This table collects the calculated density of states near the Fermi level and work function of 12 films with (001) faces. All values come from PBE calculations carried out in GPAW.

| crystal | crystal structure | film | DOS within 0.2 eV of the Fermi level (states/eV per atom) | work function (eV) |
|---|---|---|---|---|
| Zr2HfN3(001) | I4/mmm | 13.7 Å | 0.331 | 2.168 |
| Ti2NbN3(001) | Immm | 18.3 Å | 0.444 | 3.412 |
| Ni3Bi4(001) | C2/m | 5.5 Å | 0.571 | 3.900 |
| VC(001) | rock salt | 10.4 Å | 0.587 | 4.248 |
| Ti4PtSi3(001) | – | 10 Å, Pt at the surface | 0.903 | 4.370 |
| TiSi2(001) | Cmcm | 12.5 Å | 0.292 | 4.415 |
| Mo3Si2Ge4(001) | – | 12 Å, Si at the surface | 0.535 | 4.420 |
| AlCo(001) | P2_13 | 9.2 Å | 1.211 | 4.507 |
| InP(001) | rock salt | 11.1 Å | 0.512 | 4.627 |
| ScAu2(001) | I4/mmm | 13.2 Å | 0.720 | 4.776 |
| NiAsSe(001) | P2_13 | 11.8 Å | 0.499 | 4.839 |
| PdSe2(001) | Pa-3 | 9.4 Å | 0.417 | 4.853 |

Judged from this table, density of states near the Fermi level and work function are not related in any obvious manner.